The table below lists the distance to the site's neighbours and change in volume per atom of 11 boron-doped crystals, calculated with GFN1-xTB in tblite.

| crystal | crystal structure | defect | mean distance to neighbours (Å) | change in volume (%) |
|---|---|---|---|---|
| Sn | diamond | B-doped, cell of 32 atoms | 2.291 | −4.7 |
| Ge2Sn | P-3m1 | B-doped, cell of 24 atoms | 2.275 | −3.7 |
| SiGe3 | R-3m | B-doped, cell of 32 atoms | 2.233 | −2.8 |
| Si7Ge6Sn | R3m | B-doped, cell of 42 atoms | 2.232 | −2.0 |
| Si3Ge4Sn | Pmm2 | B-doped, cell of 32 atoms | 2.206 | −2.7 |
| Si4Ge7Sn | P3m1 | B-doped, cell of 36 atoms | 2.201 | −3.2 |
| Si3Sn | R3m | B-doped, cell of 28 atoms | 2.176 | −5.3 |
| SiGe | P-3m1 | B-doped, −1.2% biaxial strain in the (0001) plane, cell of 32 atoms | 2.128 | −1.6 |
| TiN | rock salt | B-doped, cell of 32 atoms | 2.124 | 1.4 |
| VC | rock salt | B-doped, cell of 32 atoms | 2.098 | 0.3 |
| SiC4 | R3m | B-doped, cell of 40 atoms | 1.917 | 0.6 |

Values of the change in volume per atom extend from 1.4 % in the case of B-doped TiN to −5.3 % in the case of B-doped Si3Sn. In most cases, a crystal with a larger change in volume per atom than another has the smaller distance to the site's neighbours of the two. Compared with B-doped Si3Sn, B-doped SiGe3 has a larger change in volume per atom (−2.8 % versus −5.3 %) but a larger distance to the site's neighbours (2.233 Å versus 2.176 Å), contrary to the general pattern. Similarly, B-doped Si7Ge6Sn has a larger change in volume per atom than B-doped Si4Ge7Sn (−2.0 % and −3.2 %, respectively), whereas its distance to the site's neighbours is larger, at 2.232 Å against 2.201 Å for B-doped Si4Ge7Sn. Taken as a group, the 6 crystals that contain tin average −3.6 % in change in volume per atom. The others average −0.4 %.